The maximum shift of a host atom and outward shift of the neighbours of 8 point defects in crystals that contain carbon were computed in LAMMPS at the Tersoff level and are listed here.

```
crystal,crystal structure,defect,max. shift of a host atom (Å),mean outward shift of neighbours (Å)
SiC,wurtzite,"C-on-Si antisite, −0.75% biaxial strain in the (0001) plane, cell of 48 atoms",0.182,-0.18
Si5C3,Cm,"C-on-Si antisite (next to 3 C), cell of 32 atoms",0.336,-0.24
Si11C,Pm,"Si vacancy (site 8 of 11), cell of 23 atoms",0.546,0.34
Si5C,I-4m2,"Si vacancy (site 1 of 3), cell of 29 atoms",0.503,-0.37
SiC2,P3m1,"C vacancy (site 1 of 4), −1.2% biaxial strain in the (0001) plane, cell of 23 atoms",0.298,0.29
Si4C,C2/m,"C-on-Si antisite (site 2 of 4), cell of 30 atoms",0.365,-0.33
Si3C,P3m1,"C-on-Si antisite (site 3 of 9), cell of 36 atoms",0.511,-0.35
Si7C,Amm2,"Si vacancy (site 3 of 5), cell of 31 atoms",0.511,0.51
```

At 0.51 Å, the outward shift of the neighbours of the Si vacancy in Si7C is the largest in the set, and at -0.37 Å, that of the Si vacancy in Si5C is the smallest. In this table, the maximum shift of a host atom and the outward shift of the neighbours show no clear relation. With almost equal maximum shifts of a host atom of 0.503 Å and 0.511 Å, the crystals the Si vacancy in Si5C and the Si vacancy in Si7C still differ in outward shift of the neighbours, at -0.37 Å and 0.51 Å.